Crystals of space group P6_3/mmc and their minimum direct gaps

I calculated the minimum direct gaps of 7 crystals of space group P6_3/mmc with SCAN, running GPAW, and set out the values in the table below. The atomic positions and cell shapes are those obtained by an earlier relaxation with rev-vdW-DF2. Unlike the other columns, the mean atomic mass requires no calculation of the kind described here, since it is fixed by the formula.

| crystal | mean atomic mass (u) | minimum direct gap (eV) |
|---|---|---|
| BN | 12.4 | 4.0 |
| WSe2 | 113.9 | 1.6 |
| MoTe2 | 117.0 | 1.1 |
| MoSe2 | 84.6 | 1.5 |
| PbSe | 143.1 | 1.3 |
| MoS2 | 53.4 | 1.7 |
| WS2 | 82.7 | 1.8 |

On the whole, crystals with a larger minimum direct gap have a lower mean atomic mass, although there are exceptions. I note an exception in WSe2 and MoSe2. Although WSe2 has a larger minimum direct gap (1.6 eV) than MoSe2 (1.5 eV), its mean atomic mass of 113.9 u is higher than the 84.6 u found for MoSe2. A steady fall of the minimum direct gap appears in the series MoS2 1.7 eV, MoSe2 1.5 eV, MoTe2 1.1 eV, in which only one element changes, moving down a group.